## Electron affinity, ionisation energy and minimum direct gap computed for single layers that contain bromine

This section treats 8 single layers that contain bromine. The table gives their electron affinity, ionisation energy and minimum direct gap, each computed with HSE06@PBE in GPAW 26.7.0. Before these calculations, we relax the crystal structures with rev-vdW-DF2.

```
crystal   electron affinity (eV)  ionisation energy (eV)  minimum direct gap (eV)
Ge2BrN                      4.05                   5.501                    1.700
Ge2PBr                      4.00                   5.728                    1.751
WMoBr4O4                    5.40                   7.596                    2.295
InBr                        2.29                   5.497                    3.227
SnPbBr4                     3.97                   7.029                    3.487
PbBr2                       3.95                   7.615                    4.030
CdPbBr4                     3.52                   7.338                    4.289
PbBrF                       3.88                   7.845                    4.475
```

The table shows a general tendency for the electron affinity to drop as the minimum direct gap grows. One exception concerns PbBr2 and InBr: PbBr2 has the larger minimum direct gap, 4.030 eV compared with 3.227 eV, but its electron affinity, 3.95 eV, is larger than the 2.29 eV of InBr. The electron affinity spans a range from 2.29 eV for InBr to 5.40 eV for WMoBr4O4.